I calculated the formation energy, mean nearest-neighbour distance and bulk modulus for 17 crystals with the cubic Laves structure with r2SCAN, using VASP, and list the results below.

| crystal | formation energy (eV/atom) | mean nearest-neighbour distance (Å) | bulk modulus (GPa) |
|---|---|---|---|
| ThPt2 | -1.0700 | 2.9174 | 186 |
| ThIr2 | -0.8879 | 2.8734 | 218 |
| SrPd2 | -0.6655 | 2.9419 | 91 |
| YAl2 | -0.5949 | 2.9352 | 86 |
| LaAl2 | -0.5485 | 3.0379 | 70 |
| ScAl2 | -0.5436 | 2.8248 | 95 |
| YNi2 | -0.3859 | 2.6641 | 128 |
| CaAl2 | -0.3596 | 2.9861 | 60 |
| CsBi2 | -0.3452 | 3.6487 | 31 |
| RbBi2 | -0.3397 | 3.6063 | 33 |
| KBi2 | -0.3294 | 3.5679 | 32 |
| CdPd2 | -0.1812 | 2.7841 | 136 |
| HfW2 | -0.1755 | 2.8367 | 235 |
| ZrCo2 | -0.1593 | 2.5571 | 201 |
| ZrMo2 | -0.1400 | 2.8416 | 197 |
| TaV2 | -0.1203 | 2.6575 | 206 |
| Au2Pb | -0.0664 | 3.0080 | 96 |

As a rule, a higher bulk modulus goes with a smaller mean nearest-neighbour distance here, with some exceptions. ThIr2 goes against this. Its bulk modulus is higher than that of YNi2 (218 GPa against 128 GPa), yet its mean nearest-neighbour distance is larger (2.8734 Å against 2.6641 Å).